Films with (110) faces that contain phosphorus: ionisation energy and band gap

Take 8 films with (110) faces that contain phosphorus. Their ionisation energy and band gap, as listed below, were obtained from r2SCAN calculations in VASP. All structures had already been relaxed with PBE. The values here were calculated on those structures.

```
crystal         crystal structure                   film  ionisation energy (eV)  band gap (eV)
LiPN2(110)                  I-42d                  9.7 Å                   6.354           3.35
AlP(110)              zinc blende                 11.7 Å                   6.005           1.62
GaP(110)              zinc blende                  7.8 Å                   5.631           1.55
InP(110)              zinc blende                  8.4 Å                   5.478           1.55
Ge6P2N4O3(110)                  –  9 Å, P at the surface                   5.742           0.72
In2SbP(110)                     –  9 Å, P at the surface                   5.077           0.66
Ga2SbP(110)                     –  9 Å, P at the surface                   5.067           0.52
B2SbP(110)                      –  8 Å, P at the surface                   5.006           0.31
```

The ionisation energy and the band gap tend to move together. A higher ionisation energy usually comes with a larger band gap. There can be exceptions. Not every pair follows this. For Ge6P2N4O3(110), the ionisation energy is 5.742 eV, above the 5.478 eV of InP(110). But the band gap of Ge6P2N4O3(110) is 0.72 eV, which is smaller than the 1.55 eV of InP(110). Now split the table. 3 crystals contain antimony. Their mean band gap is 0.50 eV. The others average 1.76 eV.